Crystals of space group P3m1 that contain sulfur: band gap and formation energy

For 6 crystals of space group P3m1 that contain sulfur, the band gap and formation energy listed here come from calculations with PBE, carried out in CP2K. The mean atomic mass listed in the table is not a result of the calculations. It follows directly from the chemical formula.

```
crystal    mean atomic mass (u)  band gap (eV)  formation energy (eV/atom)
BaHfS3                     82.4          1.495                     -1.6226
SrHfS3                     72.5          1.344                     -1.6439
MgCdSeS                    61.9          1.274                     -0.9560
CaHfS3                     62.9          1.195                     -1.6267
Cd6TeSe4S                  95.8          0.000                     -0.6026
Bi8Se3S                   161.7          0.000                     -0.1589
```

When only one element changes, down a group of the periodic table, the band gap rises each time: CaHfS3 1.195 eV, SrHfS3 1.344 eV, BaHfS3 1.495 eV. Broadly speaking, a higher formation energy goes hand in hand with a smaller band gap in this table. The comparison between BaHfS3 and SrHfS3 breaks the pattern. The formation energy is -1.6226 eV/atom for BaHfS3 and -1.6439 eV/atom for SrHfS3, but the band gap of BaHfS3, 1.495 eV, is larger than the 1.344 eV found for SrHfS3. Averaged over the 3 crystals that contain selenium, the band gap comes to 0.425 eV. The remaining crystals average 1.345 eV.

With PBE, calculated band gaps tend to come out smaller than those found in measurements.